We calculate Fermi velocity and density of states near the Fermi level for 19 crystals of three elements with LDA, using Quantum ESPRESSO 7.5, and list them below. Structure relaxation precedes these calculations and uses PBE. The atomic mass column needs no calculation. Each value derives from the formula.

```
crystal            mean Fermi velocity (×10⁵ m/s)  DOS within 0.2 eV of the Fermi level (states/eV per atom)  mean atomic mass (u)
CoCuC2 (Amm2)                                 2.1                                                       0.75                 36.63
CrFe2Ni (P4mm)                                2.1                                                       1.68                 55.59
CoNiCu (P3m1)                                 2.9                                                       1.13                 60.39
FeMoP2 (P-3m1)                                3.0                                                       0.64                 53.44
CrFeAs2 (P-3m1)                               3.1                                                       0.71                 64.42
Co2RhIr (R-3m)                                3.4                                                       1.49                103.25
CoAuAs2 (P-3m1)                               4.0                                                       0.72                101.44
TaAlRu2 (P4/mmm)                              4.5                                                       0.25                102.52
TaNbB2 (P4/mmm)                               5.4                                                       0.21                 73.87
Zn2NiPd (P4/mmm)                              5.7                                                       0.42                 73.97
Ti2CN (R-3m)                                  5.9                                                       0.34                 30.44
AlNiCu (Imm2)                                 6.2                                                       0.48                 49.74
LiGa2Ru (Heusler)                             7.0                                                       0.43                 61.86
TiNbN2 (R-3m)                                 7.1                                                       0.43                 42.20
Zr2CN (R-3m)                                  8.0                                                       0.26                 52.12
TaNbC2 (P4/mmm)                               8.5                                                       0.35                 74.47
Al2PtIr (P4/mmm)                              8.6                                                       0.24                110.32
CuAgAu2 (P4/mmm)                             10.6                                                       0.29                141.34
Mg2CuAg (P4/mmm)                             11.1                                                       0.30                 55.01
```

Of all entries, CrFe2Ni has the highest density of states near the Fermi level, 1.68 states/eV per atom, and TaNbB2 the lowest, 0.21 states/eV per atom. Sorting by density of states near the Fermi level roughly reverses the order by Fermi velocity: the higher the density of states near the Fermi level, the lower the Fermi velocity, on the whole. Compare TaNbC2 with TaNbB2: the density of states near the Fermi level of TaNbC2 is higher at 0.35 states/eV per atom (against 0.21 states/eV per atom), but its Fermi velocity of 8.5 ×10⁵ m/s is higher than the 5.4 ×10⁵ m/s of TaNbB2. A further exception involves TiNbN2 and TaAlRu2. Of the two, TiNbN2 has the higher density of states near the Fermi level (0.43 states/eV per atom versus 0.25 states/eV per atom) and yet the higher Fermi velocity (7.1 ×10⁵ m/s versus 4.5 ×10⁵ m/s). Of the crystals listed, 4 contain cobalt. Their mean density of states near the Fermi level is 1.02 states/eV per atom, that of the others 0.47 states/eV per atom.